### Calculated elastic constant C13 and density for crystals of space group P3m1

Below you will find 7 crystals of space group P3m1. Their elastic constant C13 and density were calculated with PET-MAD-S 1.6, and UPET 0.3.1 was the program used.

```
crystal	C13 (GPa)	density (g/cm³)
Ga5In3Sb8	21.7	5.55
Ge5SnTeSe5	23.1	5.51
Ga4Sb2AsP	25.6	5.19
Mg2Hg4Se3S3	34.9	6.11
MgPb2SeS2	43.9	6.55
In3Au7Sn2Bi3	59.5	11.69
Si3C	74.5	2.75
```

Next, look at density against elastic constant C13. Here the values do not follow any clear pattern. Looking down the column, In3Au7Sn2Bi3 has the highest density in the table (11.69 g/cm³), while Si3C has the lowest (2.75 g/cm³).